# Computed surface energy and mean nearest-neighbour distance for films with (100) faces

Listed below are the surface energy and mean nearest-neighbour distance of 8 films with (100) faces. All values were calculated with PET-MAD-S 1.6 in UPET.

| crystal | crystal structure | film | surface energy (J/m²) | mean nearest-neighbour distance (Å) |
|---|---|---|---|---|
| SiO2(100) | P4_12_12 | 7.6 Å | 0.620 | 1.61 |
| YSc5N6(100) | C2/m | 20.6 Å | 1.598 | 2.22 |
| KNi2Se2(100) | I4/mmm | 5.8 Å | 0.423 | 2.50 |
| ZrSi(100) | Pnma | 3.5 Å | 2.449 | 2.55 |
| WSiGe(100) | P4/nmm | 8.1 Å | 2.408 | 2.57 |
| Ga2InSb3(100) | I-4m2 | 6.6 Å | 0.537 | 2.69 |
| Ag(100) | C2/m | 8.8 Å | 1.098 | 2.83 |
| SrLaBi(100) | I4/mmm | 7.3 Å | 0.698 | 3.39 |

The surface energy is highest for ZrSi(100) (2.449 J/m²) and lowest for KNi2Se2(100) (0.423 J/m²). The mean nearest-neighbour distance and the surface energy show no clear relation in this table. The mean nearest-neighbour distance of KNi2Se2(100) (2.50 Å) is close to that of ZrSi(100) (2.55 Å), whereas their surface energy differs clearly, at 0.423 J/m² and 2.449 J/m². Crystals that contain silicon (3 in the table) average 1.826 J/m² in surface energy, the others 0.871 J/m².